# Crystals of space group C2/m: Debye temperature, Poisson's ratio and density

Here we look at 12 crystals of space group C2/m. The table shows their Debye temperature, Poisson's ratio and density. We calculated these values with MACE-MPA-0, using MACE 0.3.16. The column with the mean atomic mass needs no calculation. You can get it from the formula alone.

```
crystal     elastic Debye temperature (K)  Poisson's ratio  mean atomic mass (u)  density (g/cm³)
Ti3GeO8                            732.94           0.2719                    29              4.6
Ta6WB7                             572.51           0.2408                    96             13.3
Co4Ni                              526.71           0.2762                    59              8.9
HfNb5N6                            489.55           0.3498                    61              9.0
MnCoGe2                            406.63           0.2054                    65              7.9
Ti2Mo5                             405.03           0.3512                    82              8.6
Nb2Mo3                             391.19           0.3585                    95              9.5
Mn2ZnNi4Ge                         382.44           0.3428                    60              8.3
NbCo4Mo                            382.11           0.3489                    71              9.2
V2Cd2O7                            333.66           0.3515                    40              4.4
AgAu3Pd4                           228.09           0.3617                   141             14.0
LaLuS3                             191.84           0.3870                    82              5.5
```

The Poisson's ratio and the Debye temperature tend to move in opposite directions. Where the Poisson's ratio is higher, the Debye temperature is usually lower. A few crystals may not follow this. Here is one exception. The Poisson's ratio of Ti3GeO8 is 0.2719, and that of MnCoGe2 is 0.2054. So Ti3GeO8 has the higher Poisson's ratio. But the Debye temperature of Ti3GeO8 is higher: 732.94 K, compared with 406.63 K for MnCoGe2. Which crystal has the highest Debye temperature? The answer is Ti3GeO8, with 732.94 K. The lowest Debye temperature is found for LaLuS3, with 191.84 K.